### Maximum shift of a host atom and outward shift of the neighbours for a set of point defects in crystals that contain aluminium

Each row of the table below is one of 11 point defects in crystals that contain aluminium. The columns give the maximum shift of a host atom and outward shift of the neighbours, which we calculated with PBE in the unnamed plane-wave code.

```
crystal	crystal structure	defect	max. shift of a host atom (Å)	mean outward shift of neighbours (Å)
Zn2Al5	C2/m	Zn-on-Al antisite (next to 10 Al and 2 Zn), cell of 35 atoms	0.016	0.00
Al2Cu	antifluorite	Al vacancy, cell of 47 atoms	0.026	-0.01
AlAg	R-3m	Ag-on-Al antisite, cell of 32 atoms	0.078	0.03
Al5Mo	R-3c	Mo-on-Al antisite (next to 10 Al and 2 Mo), cell of 48 atoms	0.125	-0.03
Al2Os	I4/mmm	Al vacancy, −1.6% biaxial strain in the (001) plane, cell of 26 atoms	0.174	-0.02
AlGaIn5N7	R3m	Al-on-In antisite (site 3 of 5), cell of 42 atoms	0.249	-0.21
GaAlSb2	C2/m	Al vacancy, cell of 31 atoms	0.256	-0.01
Li3Al2Pd3	Pmm2	Li-on-Al antisite (site 2 of 2), cell of 32 atoms	0.268	0.03
AlGa5P6	P3m1	P vacancy (site 5 of 6), cell of 47 atoms	0.273	-0.11
AlAgSb4O12	P2/m	Sb vacancy (site 2 of 2), cell of 35 atoms	0.391	0.15
Al3In2Sb5	R3m	Sb vacancy (site 5 of 5), cell of 29 atoms	1.512	-0.29
```

The maximum shift of a host atom was largest for the Sb vacancy in Al3In2Sb5 at 1.512 Å and smallest for the Zn-on-Al antisite in Zn2Al5 at 0.016 Å. In this set of crystals, the maximum shift of a host atom told us little about the outward shift of the neighbours. We saw no clear pattern between them. It was also useful to average by group. For the 3 crystals that contain antimony, the mean maximum shift of a host atom came to 0.720 Å, compared with 0.151 Å for the remaining crystals.